### The mean nearest-neighbour distance, surface energy and electron affinity of films with (010) faces

For 15 films with (010) faces, we calculated the mean nearest-neighbour distance, surface energy and electron affinity with r2SCAN, using the unnamed plane-wave code. The results are collected in the table below.

```
crystal          crystal structure    film  mean nearest-neighbour distance (Å)  surface energy (J/m²)  electron affinity (eV)
Nb2Cu3O8(010)                  P-1   4.8 Å                               1.8589                    1.4                     7.1
Na5LiC6(010)                  Imm2  18.2 Å                               1.8824                    0.5                     1.3
MgZn3O4(010)                    Cm   6.5 Å                               1.9004                    1.2                     3.7
CdGeN2(010)                 Pna2_1   6.9 Å                               1.9024                    1.6                     4.5
HfVO4(010)                    Cmmm   6.6 Å                               1.9048                    0.7                     5.2
AlGa3PN3(010)                   Cm   5.0 Å                               1.9256                    1.2                     3.8
CrIn2TeO8(010)                Cmmm  10.3 Å                               1.9459                    0.7                     6.6
MgZnO2(010)                 Pmc2_1  22.4 Å                               1.9464                    1.4                     3.0
LaTaO4(010)                   P2/c  11.3 Å                               1.9803                    0.7                     2.6
YGaIn2N4(010)                   Cm   5.4 Å                               2.0110                    1.4                     3.8
Al2Ga2AsP3(010)                 Cm   5.9 Å                               2.3487                    1.0                     5.0
GaIn2AsP2(010)                  Cc  12.3 Å                               2.4340                    0.7                     4.0
Ga3Sb2P(010)                  Imm2   6.2 Å                               2.4747                    0.6                     4.7
Sn2Te5(010)                   C2/m   6.4 Å                               2.8557                    0.3                     4.4
TlAgTe(010)                   Pnma   4.8 Å                               2.8918                    0.3                     3.2
```

The electron affinity and the surface energy vary largely independently of each other across the table.